## Effective electron mass and band gap of crystals that contain scandium from calculation

For 9 crystals that contain scandium, the effective electron mass and band gap given in the table were obtained from LDA calculations performed with CP2K 2026.2. Structural relaxation preceded these calculations and was done with PBE. The mean atomic mass given in the table follows from the composition alone and does not depend on the calculations.

| crystal | structure | mean atomic mass (u) | electron mass (mₑ) | band gap (eV) |
|---|---|---|---|---|
| KScZr2O6 | Pmm2 | 36 | 2.730 | 2.92 |
| ScAl3O6 | R3 | 22 | 2.472 | 4.97 |
| YScSi2O7 | C2 | 27 | 1.916 | 4.46 |
| ScBi3O6 | R3 | 77 | 0.857 | 2.12 |
| ScInCu2O4 | P-3m1 | 44 | 0.463 | 0.45 |
| Sc6Ga2InN9 | P-31m | 36 | 0.445 | 0.83 |
| ScAlIn2O6 | Cm | 40 | 0.292 | 2.04 |
| Y4ScInN6 | Cm | 50 | 0.281 | 0.55 |
| Y2Sc3In3N8 | Cmm2 | 48 | 0.250 | 1.17 |

- The largest band gap in the table is found for ScAl3O6, at 4.97 eV, and the smallest for ScInCu2O4, at 0.45 eV.
- The effective electron mass and the band gap tend to increase together, so that crystals whose effective electron mass is larger mostly show a larger band gap.
- This trend does not hold for every pair, however. Of ScInCu2O4 and Y2Sc3In3N8, ScInCu2O4 has the larger effective electron mass (0.463 mₑ against 0.250 mₑ), yet its band gap (0.45 eV) is smaller than that of Y2Sc3In3N8 (1.17 eV).
- For the 5 crystals that contain indium, the mean band gap amounts to 1.01 eV, whereas the other crystals have a mean of 3.62 eV.